Results for crystals of space group P-6m2: minimum direct gaps

This table lists the minimum direct gaps of 9 crystals of space group P-6m2, calculated with r2SCAN0 in VASP. The structures used here come from an earlier relaxation with PBEsol. The mean atomic mass is taken from the formula rather than from the calculations.

| crystal | mean atomic mass (u) | minimum direct gap (eV) |
|---|---|---|
| KPb2PCl2 | 92.56 | 1.750 |
| Sc2AlInO6 | 32.77 | 5.443 |
| Sc2GaInO6 | 37.04 | 5.348 |
| Y2GaInO6 | 45.83 | 5.346 |
| YSc2AlO6 | 30.18 | 6.202 |
| K6CuAuO2 | 52.71 | 2.803 |
| Cs6CuAuO2 | 109.00 | 3.361 |
| Sc2AlGaO6 | 28.26 | 6.349 |
| K2ZnCdAs2 | 67.64 | 1.339 |

Crystals with a larger minimum direct gap tend to have a lower mean atomic mass. Cs6CuAuO2 doesn't follow this tendency: its minimum direct gap is larger than that of K2ZnCdAs2 (3.361 eV against 1.339 eV), yet its mean atomic mass is higher (109.00 u against 67.64 u).